For 15 crystals of space group R-3m, we calculated the band gap, bulk modulus and maximum zone-centre phonon frequency without LO shift with rev-vdW-DF2, using VASP. The results are given below.

| crystal | band gap (eV) | bulk modulus (GPa) | max. phonon at Γ, no LO shift (cm⁻¹) |
|---|---|---|---|
| SnPbI4 | 1.865 | 13.9 | 140.7 |
| La2GeBr2 | 0.396 | 25.1 | 183.2 |
| Sb4Se3 | 0.000 | 41.3 | 186.9 |
| Ge2SeS | 0.000 | 63.0 | 194.3 |
| SnPbCl4 | 2.264 | 18.5 | 196.5 |
| La2GeCl2 | 0.358 | 26.9 | 201.0 |
| HgCl2 | 1.836 | 22.2 | 210.1 |
| CaCl2 | 5.099 | 19.3 | 233.3 |
| As | 0.000 | 48.9 | 238.4 |
| FeCl2 | 0.000 | 27.8 | 273.8 |
| MgGa2Se4 | 0.169 | 33.6 | 310.4 |
| P2Te2Se | 0.235 | 40.9 | 314.8 |
| MgCl2 | 5.406 | 24.1 | 342.9 |
| GaS | 1.379 | 34.0 | 353.6 |
| C | 0.000 | 159.0 | 1574.9 |

The bulk modulus mostly decreases as the band gap increases. The trend does not hold for P2Te2Se and FeCl2. Although the band gap of P2Te2Se is larger (0.235 eV compared with 0.000 eV), its bulk modulus is higher, at 40.9 GPa against 27.8 GPa. MgCl2 and SnPbI4 likewise do not follow the tendency. The band gap is larger for MgCl2 (5.406 eV) than for SnPbI4 (1.865 eV), whereas the bulk modulus is higher for MgCl2 (24.1 GPa) than for SnPbI4 (13.9 GPa). The bulk modulus is highest for C (159.0 GPa) and lowest for SnPbI4 (13.9 GPa).